Band gap and surface energy of films with (110) faces that contain sulfur

The entries in the table are the band gap and surface energy of 12 films with (110) faces that contain sulfur, computed with PBEsol in GPAW.

```
crystal	crystal structure	film	band gap (eV)	surface energy (J/m²)
LuS(110)	rock salt	11.3 Å	0.000	1.14
MgS(110)	rock salt	14.6 Å	1.779	1.02
BaS(110)	rock salt	9.1 Å	2.039	0.69
YPbPS(110)	P4/mmm	11.5 Å	0.000	0.57
SnS(110)	rock salt	6.1 Å	0.000	0.57
GaCuS2(110)	I-42d	7.5 Å	1.378	0.55
HfSnS4(110)	Imma	7.7 Å	0.902	0.46
RbInS2(110)	I-42d	10.4 Å	2.050	0.37
Cd2SeS(110)	P4/mmm	8.3 Å	0.000	0.35
NaBS2(110)	P2_1/c	8.5 Å	2.035	0.33
NiCuSe2S2(110)	P2/m	11.6 Å	0.000	0.30
WSnTe2S2(110)	Imm2	5.4 Å	0.537	0.29
```

The band gap does not follow the surface energy in any recognisable way here. Of the crystals listed, LuS(110) has the highest surface energy, 1.14 J/m², and WSnTe2S2(110) the lowest, 0.29 J/m².